We calculated the minimum direct gap and mean nearest-neighbour distance of 14 films with (010) faces with PBE in GPAW 26.7.0, and the table collects the results.

| crystal | crystal structure | film | minimum direct gap (eV) | mean nearest-neighbour distance (Å) |
|---|---|---|---|---|
| Ga3SbAs2(010) | Imm2 | 12.6 Å | 0.6 | 2.526 |
| ZrHf2TiO8(010) | Cmm2 | 6.8 Å | 3.6 | 1.960 |
| BaAg2SnSe4(010) | I222 | 3.9 Å | 1.9 | 2.621 |
| Al3AsP2(010) | Imm2 | 11.8 Å | 1.7 | 2.378 |
| SiGeO4(010) | P2_12_12 | 9.4 Å | 3.0 | 1.742 |
| Al4InAs2P3(010) | Cm | 8.0 Å | 1.5 | 2.397 |
| YTaO4(010) | P2/c | 5.5 Å | 4.7 | 1.954 |
| TiO2(010) | Pnma | 9.4 Å | 3.1 | 1.833 |
| Ta2O5(010) | Pmmn | 6.6 Å | 2.9 | 1.939 |
| In3AsP2(010) | Imm2 | 6.4 Å | 0.9 | 2.579 |
| Sc2GeTe3Se(010) | Imm2 | 8.8 Å | 0.8 | 2.722 |
| YScInN3(010) | Imm2 | 7.1 Å | 1.4 | 2.292 |
| LiAg3Br4(010) | C2/m | 10.2 Å | 1.3 | 2.655 |
| Si2N2O(010) | Cmc2_1 | 8.3 Å | 3.0 | 1.663 |

The minimum direct gap ranges from 0.6 eV for Ga3SbAs2(010) to 4.7 eV for YTaO4(010). Crystals with a larger minimum direct gap mostly have a smaller mean nearest-neighbour distance. For YTaO4(010) and Si2N2O(010), the minimum direct gap is 4.7 eV and 3.0 eV, and the mean nearest-neighbour distance is 1.954 Å and 1.663 Å. Here the crystal with the larger minimum direct gap has the larger mean nearest-neighbour distance, against the tendency. BaAg2SnSe4(010) and YScInN3(010) also do not follow the rule. Judged by minimum direct gap, BaAg2SnSe4(010) ranks above YScInN3(010) (1.9 eV against 1.4 eV), whereas its mean nearest-neighbour distance is larger than that of YScInN3(010), at 2.621 Å compared with 2.292 Å.